Listed below are the gap between filled and empty levels and maximum atomic spin moment of 9 point defects in crystals that contain oxygen. All values were obtained from calculations with optB86b-vdW in VASP. The crystal structures had been relaxed with r2SCAN before these calculations.

```
crystal   crystal structure                        defect  gap between filled and empty levels (eV)  max. spin moment of an atom (μB)
Sr3AlO4F             I4/mcm    Cd-doped, cell of 36 atoms                                       0.1                               0.2
HfO2               P4_2/nmc  Hf vacancy, cell of 23 atoms                                       0.2                               0.6
PbTiO3                 P4mm    Ru-doped, cell of 40 atoms                                       0.3                               1.3
CaGa2O4              spinel    Na-doped, cell of 28 atoms                                       0.0                               0.2
BaCu2O2            I4_1/amd    Cd-doped, cell of 30 atoms                                       0.0                               0.1
WO3                  P4/nmm    La-doped, cell of 32 atoms                                       0.4                               0.8
K3NbO8                I-42m     N-doped, cell of 24 atoms                                       1.3                               0.5
ZrO2                 P2_1/c    Cd-doped, cell of 24 atoms                                       0.0                               0.4
Ca2SnO4                Pbam    Au-doped, cell of 28 atoms                                       0.1                               0.3
```

Crystals with a larger gap between filled and empty levels mostly have a larger maximum atomic spin moment as well. This does not hold for Cd-doped Sr3AlO4F and Cd-doped ZrO2. The gap between filled and empty levels of Cd-doped Sr3AlO4F is larger (0.1 eV against 0.0 eV), but its maximum atomic spin moment is smaller (0.2 μB against 0.4 μB).